The following table contains calculated density, mean nearest-neighbour distance and band gap for 8 crystals of space group C2/c. The calculations used PBE as implemented in CP2K. The column of mean atomic mass depends only on the formula of each crystal, not on the calculations. The band gaps given here were calculated with PBE, which tends to yield values smaller than those measured.

| crystal | density (g/cm³) | mean atomic mass (u) | mean nearest-neighbour distance (Å) | band gap (eV) |
|---|---|---|---|---|
| K2HfF6 | 4.54 | 41 | 2.220 | 6.59 |
| AlCuW2O8 | 7.56 | 49 | 1.876 | 0.92 |
| AuSbS2 | 5.32 | 96 | 2.399 | 1.13 |
| CuSbS2 | 4.73 | 62 | 2.340 | 0.83 |
| AgSbS2 | 4.97 | 73 | 2.500 | 1.24 |
| TaNb2C3 | 9.88 | 67 | 2.229 | 0.00 |
| CaGa4O7 | 4.19 | 36 | 1.900 | 2.36 |
| Ni4B3 | 7.40 | 38 | 1.986 | 0.00 |

A higher mean atomic mass tends to accompany a larger mean nearest-neighbour distance, though not in every case. AlCuW2O8 departs from this tendency: its mean atomic mass is higher than that of Ni4B3 (49 u against 38 u), yet its mean nearest-neighbour distance is smaller (1.876 Å against 1.986 Å). The mean nearest-neighbour distance ranges from 1.876 Å for AlCuW2O8 to 2.500 Å for AgSbS2.